Computed c-axis Drude plasma energy and product of resistivity and mean free path of selected crystals of two elements

For 8 crystals of two elements, the c-axis Drude plasma energy and product of resistivity and mean free path were calculated with LDA using VASP 6.6.1. The results are given in the table. Structural relaxation was carried out beforehand with PBEsol.

\begin{tabular}{lrr}
\hline
crystal & c-axis Drude plasma energy (eV) & resistivity × mean free path (×10⁻¹⁶ Ω m²) \\
\hline
MoP (WC type) & 6.10 & 11.0 \\
IrRu (WC type) & 8.10 & 5.0 \\
NiCu (P4/mmm) & 5.32 & 6.6 \\
CuRu (WC type) & 5.86 & 4.6 \\
CuAu (P4/mmm) & 8.38 & 8.2 \\
RuMo (WC type) & 6.69 & 5.8 \\
CuIr (P4/mmm) & 6.28 & 4.4 \\
TaB2 (P6/mmm) & 9.38 & 5.7 \\
\hline
\end{tabular}

TaB2 has the highest c-axis Drude plasma energy of all entries, 9.38 eV, while NiCu has the lowest c-axis Drude plasma energy, 5.32 eV. Within this table, the product of resistivity and mean free path cannot be inferred from the c-axis Drude plasma energy. The two show no clear trend.